## Computed density, band gap and mean nearest-neighbour distance of crystals that contain oxygen

Unnamed-code calculations at the r2SCAN+D3(BJ) level provide the density, band gap and mean nearest-neighbour distance listed here for 18 crystals that contain oxygen.

| crystal | density (g/cm³) | band gap (eV) | mean nearest-neighbour distance (Å) |
|---|---|---|---|
| Sr3LiTaO6 (R-3c) | 5.92 | 4.36 | 2.15 |
| TiO2 (P3_221) | 2.26 | 3.93 | 1.81 |
| Na2Li2Ta3NbO12 (R3) | 6.59 | 3.83 | 1.97 |
| La2MgTiO6 (R-3) | 6.17 | 3.71 | 2.05 |
| SrCaZrTiO6 (I-4) | 4.86 | 3.32 | 2.08 |
| SO2 (Aea2) | 2.04 | 2.89 | 1.44 |
| Ba2Sr2CaO5 (Cm) | 5.28 | 2.87 | 2.49 |
| Sc2TaVO8 (I-4) | 5.88 | 2.81 | 1.87 |
| SrZrSO2 (P4/mmm) | 4.58 | 2.40 | 2.34 |
| CaBiAsO6 (P312) | 5.99 | 2.24 | 1.93 |
| HgO (P3_221) | 11.05 | 1.64 | 2.04 |
| LiBiO2 (P-6m2) | 6.72 | 1.36 | 2.27 |
| AlGaAg2O4 (P-3m1) | 6.88 | 1.34 | 1.99 |
| GaInCdO4 (R3m) | 6.78 | 1.26 | 2.03 |
| ZnCdSn2O4 (P4/nmm) | 6.56 | 1.11 | 2.13 |
| Ag2CO3 (P2_1/m) | 6.27 | 0.83 | 1.60 |
| Sc4S3O3 (P2/m) | 3.47 | 0.39 | 2.24 |
| CaGaO (P4/nmm) | 4.40 | 0.00 | 2.39 |

With 11.05 g/cm³, HgO has the highest density listed, while SO2 has the lowest at 2.04 g/cm³. Band gap shows no clear dependence on density here. For Na2Li2Ta3NbO12, density is 6.59 g/cm³ and band gap is 3.83 eV. For ZnCdSn2O4, density is nearly the same at 6.56 g/cm³, while band gap is clearly different at 1.11 eV.